Using VASP and r2SCAN+D3(BJ), the minimum direct gap, electron affinity and ionisation energy were calculated for 9 films with (100) faces, as listed in the table below. Before these calculations, all structures had been relaxed with PBE.

```json
[
  {"crystal": "CuSbS2(100)", "crystal structure": "Pnma", "film": "9.2 Å", "minimum direct gap (eV)": 0.453, "electron affinity (eV)": 4.2, "ionisation energy (eV)": 4.6},
  {"crystal": "BaCdSbF(100)", "crystal structure": "P4/nmm", "film": "4.6 Å", "minimum direct gap (eV)": 0.981, "electron affinity (eV)": 2.9, "ionisation energy (eV)": 3.8},
  {"crystal": "AgInTe2(100)", "crystal structure": "P-42_1m", "film": "14.7 Å", "minimum direct gap (eV)": 1.122, "electron affinity (eV)": 4.2, "ionisation energy (eV)": 5.4},
  {"crystal": "In3SbP2(100)", "crystal structure": "I-4m2", "film": "4.4 Å", "minimum direct gap (eV)": 1.289, "electron affinity (eV)": 3.6, "ionisation energy (eV)": 4.9},
  {"crystal": "Al3AsP2(100)", "crystal structure": "I-4m2", "film": "7.9 Å", "minimum direct gap (eV)": 1.993, "electron affinity (eV)": 4.3, "ionisation energy (eV)": 5.8},
  {"crystal": "ZnCd2S3(100)", "crystal structure": "I-4m2", "film": "8.1 Å", "minimum direct gap (eV)": 2.180, "electron affinity (eV)": 4.0, "ionisation energy (eV)": 6.2},
  {"crystal": "SnSiO4(100)", "crystal structure": "I-4", "film": "5.3 Å", "minimum direct gap (eV)": 3.129, "electron affinity (eV)": 5.1, "ionisation energy (eV)": 8.1},
  {"crystal": "MgH2(100)", "crystal structure": "rutile", "film": "6.8 Å", "minimum direct gap (eV)": 4.065, "electron affinity (eV)": 2.5, "ionisation energy (eV)": 6.3},
  {"crystal": "SiO2(100)", "crystal structure": "rutile", "film": "6.4 Å", "minimum direct gap (eV)": 5.333, "electron affinity (eV)": 3.9, "ionisation energy (eV)": 9.2}
]
```

The electron affinity ranges from 2.5 eV for MgH2(100) up to 5.1 eV for SnSiO4(100). No clear link between the ionisation energy and the electron affinity shows up in these results. Although the ionisation energy is almost the same for ZnCd2S3(100) and MgH2(100), at 6.2 eV and 6.3 eV, the electron affinity differs clearly: 4.0 eV against 2.5 eV.